Listed are 8 point defects in crystals that contain sulfur with their outward shift of the neighbours, gap between filled and empty levels, maximum shift of a host atom and defect formation energy, as calculated with rVV10 in the unnamed plane-wave code.

| crystal | crystal structure | defect | mean outward shift of neighbours (Å) | gap between filled and empty levels (eV) | max. shift of a host atom (Å) | defect formation energy (eV) |
|---|---|---|---|---|---|---|
| Ge3SnSe2S2 | Pm | Sn-on-Ge antisite (site 4 of 4), cell of 32 atoms | 0.082 | 0.91 | 0.11 | -0.32 |
| GeS2 | Ibam | S-on-Ge antisite, −2.4% biaxial strain in the (001) plane, cell of 36 atoms | 0.069 | 1.11 | 0.13 | 3.44 |
| Pt3SnSe4S4 | P2/m | Pt-on-Se antisite (next to 1 Pt and 2 Sn), cell of 24 atoms | -0.123 | 0.21 | 0.19 | 1.01 |
| CdSn5S6 | Pm | Cd-on-Sn antisite (site 3 of 5), cell of 24 atoms | 0.068 | 0.66 | 0.30 | 0.45 |
| GeBiSbS4 | R3m | Ge-on-Bi antisite, cell of 28 atoms | -0.038 | 0.00 | 0.31 | 0.17 |
| Zr4Te3Se3S2 | P3m1 | Zr vacancy (site 1 of 4), cell of 47 atoms | 0.003 | 0.00 | 0.41 | 4.03 |
| Ge3SnSe3S | Pm | Se vacancy (site 3 of 3), cell of 31 atoms | -0.420 | 0.40 | 0.52 | 2.21 |
| Ge4TeSeS2 | Pm | Ge vacancy (next to 1 S and 2 Se), cell of 31 atoms | 0.337 | 0.00 | 0.64 | 1.51 |

Crystals with a larger gap between filled and empty levels generally have a smaller maximum shift of a host atom. The Se vacancy in Ge3SnSe3S departs from this: its gap between filled and empty levels is larger than that of the Ge-on-Bi antisite in GeBiSbS4 (0.40 eV against 0.00 eV), yet its maximum shift of a host atom is larger (0.52 Å against 0.31 Å). Each defect is neutral, and its energy assumes that atoms are exchanged with the pure elements.